Calculated effective hole mass and band gap for crystals that contain sulfur

For 12 crystals that contain sulfur, the effective hole mass and band gap were calculated with r2SCAN in Quantum ESPRESSO 7.5. The results are listed in the table below. All calculations used structures previously relaxed with PBE. The mean atomic mass follows from the formula of each crystal and therefore does not depend on the calculations.

```
crystal            hole mass (mₑ)  band gap (eV)  mean atomic mass (u)
LiHS (Pmc2_1)               0.991          3.920                  13.3
Li4S3O (P3m1)               1.349          0.855                  17.5
Na2ZnS2 (Ibam)              0.794          2.944                  35.1
LiNbS3 (R3c)                0.798          1.040                  39.2
ScCuS2 (P3m1)               0.569          1.202                  43.2
ZrTiS4 (P4/nbm)             1.323          0.562                  44.6
Li2TaNbS6 (R3)              0.719          1.002                  48.0
ZnS (zinc blende)           0.394          2.515                  48.7
Cu3AgSO (R3m)               2.957          1.222                  57.8
Zr3HfS8 (P-4m2)             0.426          1.194                  59.1
LaCuSO (P4/nmm)             0.899          2.239                  62.6
Zn3HgS4 (P3m1)              0.472          1.102                  65.6
```

The band gap ranges from 0.562 eV for ZrTiS4 to 3.920 eV for LiHS. Here the effective hole mass and the band gap do not vary together in any recognizable way. Compare Na2ZnS2 and LiNbS3. Their effective hole masses, 0.794 mₑ and 0.798 mₑ, are close, while their band gaps, 2.944 eV and 1.040 eV, differ markedly.